Calculations with PBEsol, carried out in the unnamed plane-wave code, yielded the maximum zone-centre phonon frequency without LO shift, bulk modulus and minimum optical phonon frequency of the 11 crystals that contain niobium shown in the table.

```
crystal     structure  max. phonon at Γ, no LO shift (cm⁻¹)  bulk modulus (GPa)  min. optical phonon at Γ (cm⁻¹)
NbWMo2        Heusler                                   250              267.81                           187.83
Ta4NbP5         P-6m2                                   409              212.10                            84.80
Nb7Mo          I4/mmm                                   233              192.43                           111.97
TaNb3           Fm-3m                                   210              188.07                           143.88
TiNbGe          P-62m                                   346              172.89                           121.08
ZrNb3Al2C2       P3m1                                   642              170.89                            79.99
Ba2ScNbO6      P4/mmm                                   731              155.70                          -175.58
TaNbSb2          Imm2                                   238              142.69                           105.43
Ta2NbAl12W       Pmmm                                   382              140.92                           105.38
TiNbAl6          Cmmm                                   380              122.51                           129.19
Ba2Nb2O7         C2/m                                   880               53.47                            58.50
```

With 187.83 cm⁻¹, the minimum optical phonon frequency of NbWMo2 is the highest in the table. That of Ba2ScNbO6, -175.58 cm⁻¹, is the lowest. As a rule, crystals whose maximum zone-centre phonon frequency without LO shift is higher have a lower minimum optical phonon frequency. An exception is formed by TiNbAl6 and TaNbSb2: TiNbAl6 has the higher maximum zone-centre phonon frequency without LO shift (380 cm⁻¹ against 238 cm⁻¹), yet its minimum optical phonon frequency is higher (129.19 cm⁻¹ against 105.43 cm⁻¹). In the table, negative phonon frequencies denote imaginary frequencies, which indicate that the structure is not stable in this form.